Computed density, bulk modulus and volume per atom for elemental crystals

Using AM05 in VASP, we calculated the density, bulk modulus and volume per atom of 8 elemental crystals, and the results are collected in the table below.

```
crystal  structure  density (g/cm³)  bulk modulus (GPa)  volume per atom (Å³)
Bi           Pm-3m            10.32                  51                 33.64
Sb           Pm-3m             7.04                  63                 28.72
Sn             hcp             7.54                  55                 26.16
Ge        P6_3/mmc             5.19                  65                 23.22
Se           Pm-3m             6.06                  79                 21.64
S            Pm-3m             3.26                  93                 16.32
Ru             fcc            12.62                 347                 13.29
Fe             fcc             9.43                 317                  9.83
```

A larger volume per atom tends to go with a lower bulk modulus in this table. The trend is not without exceptions. The volume per atom of Sb is larger than that of Sn, 28.72 Å³ compared with 26.16 Å³, but the bulk modulus of Sb is higher: 63 GPa against 55 GPa. For volume per atom, Bi sits at the upper end of the table with 33.64 Å³ and Fe at the lower end with 9.83 Å³.